Summary of band gaps across crystals of space group Cm

Entries: 12 crystals of space group Cm. Columns: band gaps, as calculated with G0W0@PBE in VASP 6.6.1. These calculations use structures previously relaxed with PBE+D3(BJ). The atomic mass column is taken from the formula and was not calculated.

\begin{tabular}{lrr}
\hline
crystal & band gap (eV) & mean atomic mass (u) \\
\hline
WMoTe4 & 1.022 & 131.7 \\
ZrHfSe2S2 & 1.146 & 82.0 \\
W2Mo2Se3S5 & 1.171 & 79.7 \\
As4SeS5 & 1.208 & 53.9 \\
W2Se3S & 1.214 & 106.1 \\
W4TeS7 & 1.280 & 90.6 \\
Al2BAsN4 & 1.298 & 24.5 \\
WMoO4 & 1.507 & 57.3 \\
Sn2SeS3 & 1.593 & 68.8 \\
AlB2PN2 & 1.766 & 17.9 \\
AlInS3 & 1.952 & 47.6 \\
Al2GaBN4 & 4.328 & 23.8 \\
\hline
\end{tabular}

The band gap ranges from 1.022 eV for WMoTe4 to 4.328 eV for Al2GaBN4. In most cases a larger band gap comes with a lower mean atomic mass. Not every pair follows this. For W2Se3S the band gap is 1.214 eV, for ZrHfSe2S2 it is 1.146 eV, yet the mean atomic mass of W2Se3S, at 106.1 u, is higher than the 82.0 u of ZrHfSe2S2. W2Mo2Se3S5 and W4TeS7 give one more exception. Although the band gap of W4TeS7 is larger (1.280 eV compared with 1.171 eV), the mean atomic mass of W4TeS7 is higher: 90.6 u compared with 79.7 u for W2Mo2Se3S5. For As4SeS5 and W2Se3S the band gap is close, 1.208 eV against 1.214 eV, while the mean atomic mass clearly differs, 53.9 u against 106.1 u. The mean band gap is 2.464 eV among the 3 crystals that contain boron and 1.344 eV among the rest.